Below are densities of states near the Fermi level of 16 crystals that contain oxygen. None of the values is measured. They were computed in VASP 6.6.1 with MS2. The structures were relaxed beforehand with PBE. The formula determines the mean atomic mass. No calculation was involved.

| crystal | structure | mean atomic mass (u) | DOS within 0.2 eV of the Fermi level (states/eV per atom) |
|---|---|---|---|
| Si2Bi2O | I4/mmm | 98.03 | 0.354 |
| RuO2 | rutile | 44.36 | 0.415 |
| Sr2TlAgO4 | P4/mmm | 68.94 | 0.043 |
| LiScNb2O6 | P4/mmm | 33.37 | 0.511 |
| In2O | Pn-3m | 81.88 | 0.516 |
| Ca2NbBiO6 | P4/mmm | 47.80 | 0.142 |
| InCu3O2 | R-3m | 56.24 | 0.047 |
| SrCaCd2O4 | P4/mmm | 52.06 | 0.090 |
| Ba2TaSbO6 | P4/mmm | 67.34 | 0.110 |
| Ca2TiNbO6 | P4/mmm | 31.69 | 0.198 |
| LaCoPO | P4/nmm | 61.20 | 0.257 |
| PdAs2O6 | P-31m | 39.14 | 0.439 |
| ZrRuPb2O6 | C2/m | 70.27 | 0.271 |
| TiNbPb2O6 | P4/mmm | 65.12 | 0.248 |
| Ba2NbBiO6 | P4/mmm | 67.25 | 0.120 |
| GeSnTe2O2 | Cmmm | 79.76 | 0.288 |

No crystal here exceeds In2O in density of states near the Fermi level, at 0.516 states/eV per atom. None falls below Sr2TlAgO4, at 0.043 states/eV per atom. No clear trend links the mean atomic mass to the density of states near the Fermi level here. Sr2TlAgO4 and ZrRuPb2O6 match closely in mean atomic mass (68.94 u, 70.27 u). They part clearly in density of states near the Fermi level (0.043 states/eV per atom, 0.271 states/eV per atom).